Crystals of space group P4/mmm that contain palladium: density of states near the Fermi level, formation energy, volume per atom and maximum atomic spin moment

The density of states near the Fermi level, formation energy, volume per atom and maximum atomic spin moment shown for these 8 crystals of space group P4/mmm that contain palladium come from r2SCAN calculations run in VASP 6.6.1.

\begin{tabular}{lrrrr}
\hline
crystal & DOS within 0.2 eV of the Fermi level (states/eV per atom) & formation energy (eV/atom) & volume per atom (Å³) & max. spin moment of an atom (μB) \\
\hline
Mn2Pd5Pt & 0.8 & -0.400 & 14.907 & 4.2 \\
FeNi6Pd & 0.9 & -0.043 & 11.299 & 3.1 \\
CoNi6Pd & 1.1 & 0.011 & 11.195 & 2.1 \\
Mn2CoPd & 0.3 & -0.338 & 13.413 & 3.7 \\
MnCoPd6 & 0.8 & -0.193 & 14.567 & 4.1 \\
MnNi6Pd & 0.9 & -0.075 & 11.518 & 3.7 \\
FePd3 & 0.7 & -0.144 & 14.375 & 3.3 \\
MnFePd6 & 0.6 & -0.273 & 14.625 & 4.1 \\
\hline
\end{tabular}

At 4.2 μB, the maximum atomic spin moment of Mn2Pd5Pt is the largest in the table. That of CoNi6Pd, at 2.1 μB, is the smallest. As a rule, the maximum atomic spin moment is larger where the volume per atom is larger, with some exceptions. One exception is FePd3. It has a larger volume per atom than MnNi6Pd, 14.375 Å³ against 11.518 Å³, but a smaller maximum atomic spin moment, 3.3 μB against 3.7 μB. With almost equal volume per atom, 11.299 Å³ for FeNi6Pd and 11.195 Å³ for CoNi6Pd, the two differ clearly in maximum atomic spin moment: 3.1 μB against 2.1 μB. A mean maximum atomic spin moment of 4.0 μB holds for the 5 crystals that contain manganese, and one of 2.8 μB for the others.